Density of states near the Fermi level, volume per atom and formation energy of crystals of space group P4mm

For this table I ran the unnamed code with r2SCAN on 8 crystals of space group P4mm and took their density of states near the Fermi level, volume per atom and formation energy from the output.

```
crystal      DOS within 0.2 eV of the Fermi level (states/eV per atom)  volume per atom (Å³)  formation energy (eV/atom)
TaVSi2As2                                                          0.2                15.178                      −0.498
Hf2Pt3Ir3B2                                                        0.4                14.797                      −0.663
Al3AgPtRh                                                          0.3                14.576                      −0.720
NbAlRhRu                                                           0.6                14.541                      −0.685
Al3Ni2Au3                                                          0.3                14.533                      −0.292
Al3Ni2Ag3                                                          0.4                14.503                      −0.046
Al3Ni2Cu3                                                          0.4                12.255                      −0.216
Fe2Co3Ni3                                                          0.6                10.904                      −0.081
```

TaVSi2As2 comes out on top in volume per atom at 15.178 Å³, while Fe2Co3Ni3 sits at the bottom with 10.904 Å³. There is a loose tendency for crystals with a larger volume per atom to have a lower formation energy. One case that goes against this is TaVSi2As2 and Al3AgPtRh: TaVSi2As2 has the larger volume per atom of the two (15.178 Å³ against 14.576 Å³), yet its formation energy of −0.498 eV/atom is higher than the −0.720 eV/atom of Al3AgPtRh. For the series Al3Ni2Cu3 12.255 Å³, Al3Ni2Ag3 14.503 Å³, Al3Ni2Au3 14.533 Å³, the volume per atom increases at each step down the group.